Table of minimum direct gap and in-plane Young's modulus: sheets that contain zinc

This table holds minimum direct gap and in-plane Young's modulus of 6 sheets that contain zinc. Each value is an LDA result from CP2K.

\begin{tabular}{lrr}
\hline
crystal & minimum direct gap (eV) & in-plane Young's modulus (N/m) \\
\hline
ZnSnS2 & 1.7 & 61.80 \\
ZnO & 3.2 & 60.20 \\
ZnCdBr4 & 3.4 & 34.22 \\
ZnHgBr4 & 2.2 & 26.78 \\
ZnHgI4 & 1.3 & 26.22 \\
ZnHgCl4 & 2.6 & 25.12 \\
\hline
\end{tabular}

Across these crystals, minimum direct gap does not follow in-plane Young's modulus in any clear way. The minimum direct gap ranges from 1.3 eV for ZnHgI4 to 3.4 eV for ZnCdBr4.